Table of density of states near the Fermi level and work function for films that contain titanium

Density of states near the Fermi level and work function were calculated for 10 films that contain titanium with PBEsol in VASP 6.6.1 and are collected below.

| crystal | crystal structure | film | DOS within 0.2 eV of the Fermi level (states/eV per atom) | work function (eV) |
|---|---|---|---|---|
| TiCd(100) | P4/nmm | 8.6 Å | 1.050 | 3.9 |
| Ti4AlCoN2(11-20) | P-6m2 | 7.3 Å | 0.769 | 3.3 |
| ScTi2N3(010) | Immm | 4.3 Å | 0.473 | 2.4 |
| TiCoSi(110) | – | 8 Å, Ti at the surface | 0.776 | 4.5 |
| TiTaVC3(110) | I4mm | 4.3 Å | 0.460 | 3.7 |
| ZrTiVN3(11-20) | P3m1 | 4.6 Å | 0.706 | 3.3 |
| HfTiSi2(010) | P2_1/m | 9.2 Å | 0.477 | 3.8 |
| TiTaC2(110) | P4/mmm | 4.4 Å | 0.363 | 3.7 |
| TiAl(11-20) | WC type | 8.5 Å | 0.912 | 3.4 |
| ZrTi2NbN4(11-20) | R3m | 4.6 Å | 0.596 | 3.4 |

Checked work function against density of states near the Fermi level: no clear connection in these data. Crystals that contain nitrogen: 4, mean work function 3.1 eV. All others: mean 3.8 eV.